# Films that contain thallium: calculated density of states near the Fermi level and work function

This table gives density of states near the Fermi level and work function for 6 films that contain thallium. The values are not measured. They were calculated with LDA, using VASP.

| crystal | crystal structure | film | DOS within 0.2 eV of the Fermi level (states/eV per atom) | work function (eV) |
|---|---|---|---|---|
| Tl3SnPb2(11-20) | – | 10 Å, Sn at the surface | 0.44 | 4.15 |
| Zn3Al8Tl4Pt3(100) | – | 9 Å, Tl at the surface | 0.46 | 4.31 |
| InTl3Pb2(11-20) | – | 10 Å, In at the surface | 0.50 | 4.11 |
| TlPb(11-20) | R-3m | 6.9 Å | 0.54 | 4.04 |
| Tl3CdPb2(11-20) | – | 10 Å, Cd at the surface | 0.59 | 4.15 |
| VTl2CS(11-20) | P-6m2 | 5.1 Å | 0.75 | 3.99 |

The table shows a tendency for the work function to decrease as the density of states near the Fermi level increases. Some crystals do not fit this tendency. The tendency does not hold for Tl3CdPb2(11-20) and InTl3Pb2(11-20). For Tl3CdPb2(11-20), the density of states near the Fermi level is 0.59 states/eV per atom and the work function is 4.15 eV. For InTl3Pb2(11-20), they are 0.50 states/eV per atom and 4.11 eV. So Tl3CdPb2(11-20) has the higher density of states near the Fermi level but the larger work function. The work function is largest for Zn3Al8Tl4Pt3(100), at 4.31 eV, and smallest for VTl2CS(11-20), at 3.99 eV.